### Crystals that contain copper, density of states near the Fermi level and Fermi velocity

For 14 crystals that contain copper I computed the density of states near the Fermi level and Fermi velocity using LDA as implemented in SIESTA. The values are collected below. I used structures relaxed with r2SCAN as input for these calculations. I did not calculate the mean atomic mass. It comes from the chemical formula alone.

```
crystal            mean atomic mass (u)  DOS within 0.2 eV of the Fermi level (states/eV per atom)  mean Fermi velocity (×10⁵ m/s)
CuAuSnBi (P3m1)                   147.1                                                      0.431                           8.295
Ta2CuRu (P4mm)                    131.6                                                      0.489                           3.933
CuIr (Cmmm)                       127.9                                                      1.073                           3.843
CuRuWMo (Pmm2)                    111.1                                                      0.752                           3.946
Cu2AuSn (Heusler)                 110.7                                                      0.253                          11.334
Cu2AgPt (Pmm2)                    107.5                                                      0.353                           6.917
Cu2Ir (I4/mmm)                    106.4                                                      0.879                           3.798
CuPd (R-3m)                        85.0                                                      0.469                           6.234
AlCuAg2 (Cm)                       76.6                                                      0.269                          10.398
CoCu2Sn (Heusler)                  76.2                                                      0.862                           3.553
NiCu2Sn (Heusler)                  76.1                                                      0.435                           7.336
Cu2Ru (I4/mmm)                     76.1                                                      0.801                           4.253
Ti2CuRu (P4mm)                     65.1                                                      0.957                           2.681
AlNiCu (I4mm)                      49.7                                                      0.436                           6.605
```

In this set the density of states near the Fermi level is lowest for Cu2AuSn (0.253 states/eV per atom) and highest for CuIr (1.073 states/eV per atom). Where the Fermi velocity is higher, the density of states near the Fermi level tends to be lower, with some exceptions. CuIr does not fit this: its Fermi velocity is higher than that of CoCu2Sn (3.843 ×10⁵ m/s against 3.553 ×10⁵ m/s), yet its density of states near the Fermi level is higher (1.073 states/eV per atom against 0.862 states/eV per atom).